## Calculated band gaps of crystals that contain arsenic

Calculations with GLLB-SC in GPAW gave the band gaps of 13 crystals that contain arsenic. The table shows the results. The crystal structures had been relaxed with LDA before these calculations. The formula alone gives the mean atomic mass. No calculation is needed for it.

| crystal | structure | band gap (eV) | mean atomic mass (u) |
|---|---|---|---|
| LiBeAs | P4/nmm | 1.918 | 30.3 |
| Al2InAs3 | I-4m2 | 2.188 | 65.6 |
| Al3AsP2 | Imm2 | 2.520 | 36.3 |
| In2AsP | P3m1 | 0.854 | 83.9 |
| B3SbAs2 | Imm2 | 1.194 | 50.7 |
| Ga2AsP | R3m | 2.029 | 61.3 |
| Ga2InAs3 | Imm2 | 0.719 | 79.8 |
| GaAlAs2 | Cm | 2.027 | 61.6 |
| AlGa6InAs6P2 | Cm | 1.400 | 67.0 |
| GaAlAs2 | Pmc2_1 | 1.889 | 61.6 |
| Al3GaSbAs3 | Cm | 1.643 | 62.1 |
| GaAlAs2 | P-4m2 | 1.909 | 61.6 |
| AlGaIn2As4 | Pmm2 | 1.064 | 78.3 |

Al3AsP2 has the largest band gap in the table, 2.520 eV. Ga2InAs3 has the smallest, 0.719 eV. Crystals with a higher mean atomic mass mostly have a smaller band gap. Al2InAs3 and B3SbAs2 break the pattern. The mean atomic mass is 65.6 u for Al2InAs3 and 50.7 u for B3SbAs2. The band gap is 2.188 eV for Al2InAs3 and 1.194 eV for B3SbAs2, so that of Al2InAs3 is larger. Among these crystals, 5 contain indium. Their mean band gap is 1.245 eV. For the rest it is 1.891 eV.